For 10 crystals of space group C222, the Young's modulus and longitudinal speed of sound were calculated in UPET 0.3.1 at the PET-OMat-S level and are listed below.

```
crystal       Young's modulus (GPa)  longitudinal speed of sound (km/s)
Nb2CrSi6                        296                               7.922
TiTaSi3Ge                       263                               6.432
Ti2TaVSi4Ge4                    244                               6.388
Hf3VSi8                         234                               6.066
Hf2TiSi6                        202                               5.960
ZrHf3O8                         142                               5.862
NiCu2Ru3Mo2                     179                               5.521
Al2SbAs                          85                               5.125
Zn3Te2Se                         69                               3.843
NiPdSn8                          51                               3.118
```

Where longitudinal speed of sound is higher, Young's modulus is usually higher too. One exception: ZrHf3O8 has the higher longitudinal speed of sound (5.862 km/s against 5.521 km/s for NiCu2Ru3Mo2), yet its Young's modulus (142 GPa) is lower than that of NiCu2Ru3Mo2 (179 GPa).